This table covers 18 crystals of space group P-4m2. It gives their lattice parameter a and density, calculated with revTPSS. The program was VASP 6.6.1.

```
crystal	a (Å)	density (g/cm³)
B2AsN	2.99	4.806
HfTiO4	3.49	7.720
InBP2	3.56	4.385
HfSnO4	3.57	8.883
ZrHfO4	3.59	8.278
LaNbO4	3.63	6.495
Zn3Ni3Au2	3.71	12.420
Ga2AsP	3.93	4.728
Al2AsP	3.95	3.053
Ga2SbP	4.09	5.003
Al2SbP	4.11	3.474
Ti2Pt2SiGe	4.16	9.544
GaInAs2	4.16	5.412
In2AsP	4.25	5.120
CdSnAs2	4.28	5.563
In2SbP	4.41	5.237
In2SbAs	4.48	5.574
GeSnPb2	4.65	7.107
```

The highest density belongs to Zn3Ni3Au2, at 12.420 g/cm³. The lowest density belongs to Al2AsP, at 3.053 g/cm³. The density does not predict the lattice parameter a here. No clear tendency is visible.